Listed below are the volume per atom and Fermi velocity of 13 crystals that contain carbon. All values were obtained from WC calculations in SIESTA. Calculations of this kind do not establish whether all of these crystals can be synthesized. Some of them exist only as computed structures.

```
crystal           volume per atom (Å³)  mean Fermi velocity (×10⁵ m/s)
LaC2 (I4/mmm)                    16.58                             7.6
SiGe2C (Pmm2)                    16.22                             9.4
Si2GeC (P3m1)                    15.29                             5.4
Si2GeC (R3m)                     15.05                             7.7
Nb2AlC (R-3m)                    14.69                             4.1
YC2 (I4/mmm)                     13.50                             9.5
Mo2C (CdI2 type)                 12.37                             6.3
NbWCN (P-6m2)                    12.22                             5.0
V2AlC (R-3m)                     12.07                             2.5
NbRuCN (P-6m2)                   12.01                             3.8
NbMoCN (R3m)                     10.71                             5.2
NbVC2 (R-3m)                     10.00                             4.9
VC (WC type)                      9.16                             2.8
```

Crystals with a larger volume per atom tend to have a higher Fermi velocity, although not without exception. An exception is LaC2: its volume per atom is larger than that of YC2 (16.58 Å³ against 13.50 Å³), yet its Fermi velocity is lower (7.6 ×10⁵ m/s against 9.5 ×10⁵ m/s). Of the crystals in the table, LaC2 has the largest volume per atom (16.58 Å³) and VC the smallest volume per atom (9.16 Å³). For the 3 crystals that contain vanadium, the mean volume per atom is 10.41 Å³. For the remaining crystals it is 13.86 Å³.